Each row of the table is one of 12 gallium vacancies in crystals that contain oxygen. The columns give the maximum shift of a host atom and defect formation energy from MACE-MPA-0 calculations. MACE was used for all of them.

| crystal | crystal structure | defect | max. shift of a host atom (Å) | defect formation energy (eV) |
|---|---|---|---|---|
| YGaO3 | R32 | Ga vacancy, cell of 39 atoms | 1.2 | 6.6 |
| MgAlGaO4 | R3m | Ga vacancy, cell of 27 atoms | 1.1 | 7.4 |
| MgGaInO4 | R3m | Ga vacancy, cell of 27 atoms | 0.5 | 8.3 |
| CaGa4O7 | C2/c | Ga vacancy (site 2 of 2), cell of 23 atoms | 0.5 | 9.3 |
| TaGa2SbO8 | Cmmm | Ga vacancy, cell of 23 atoms | 0.4 | 9.6 |
| AlGa3O6 | Cm | Ga vacancy (site 1 of 3), cell of 29 atoms | 0.4 | 9.5 |
| MgGa4CdO8 | F-43m | Ga vacancy, cell of 27 atoms | 0.3 | 8.8 |
| Sc2GaInO6 | R3 | Ga vacancy, cell of 39 atoms | 0.3 | 7.8 |
| Al2Ga2SnO8 | C2/m | Ga vacancy, cell of 38 atoms | 0.3 | 9.9 |
| GaAgO2 | R-3m | Ga vacancy, cell of 27 atoms | 0.2 | 7.5 |
| LuGaIn2O6 | R3 | Ga vacancy, cell of 39 atoms | 0.2 | 8.6 |
| ScGaCu2O4 | P-3m1 | Ga vacancy, cell of 31 atoms | 0.2 | 6.0 |

For these crystals, the defect formation energy and the maximum shift of a host atom appear unrelated. Two conventions apply. The defects are neutral. Their energies refer to exchange of atoms with the pure elements.